## Table: effective hole mass and minimum direct gap for crystals of three elements

Below are calculated effective hole mass and minimum direct gap for 8 crystals of three elements. The method throughout is rev-vdW-DF2, and the code is VASP. The atomic positions and cell shapes used here were obtained earlier with PBEsol. No calculation is needed for the mean atomic mass: it follows from the chemical formula.

```
crystal,structure,mean atomic mass (u),hole mass (mₑ),minimum direct gap (eV)
Si3GeO8,Immm,23.7,1.27,3.90
YNbO4,C2/c,41.0,1.80,3.77
Al2GaN3,I4/mmm,27.6,0.75,3.46
Si3Ge3N8,Pm,29.6,1.25,3.20
ScInN2,Pmmn,46.9,0.58,1.96
KAsO2,R-3m,36.5,1.96,1.79
KBiO2,R-3m,70.0,2.12,1.73
TiNiSi,half-Heusler,44.9,1.15,1.24
```

No crystal in the table has a minimum direct gap above that of Si3GeO8 (3.90 eV) or below that of TiNiSi (1.24 eV). On the whole, the minimum direct gap goes down as the mean atomic mass goes up. Expect some exceptions. Take YNbO4 (mean atomic mass 41.0 u, minimum direct gap 3.77 eV) and Si3Ge3N8 (mean atomic mass 29.6 u, minimum direct gap 3.20 eV). The first has the higher mean atomic mass, but its minimum direct gap is larger, which goes against the trend.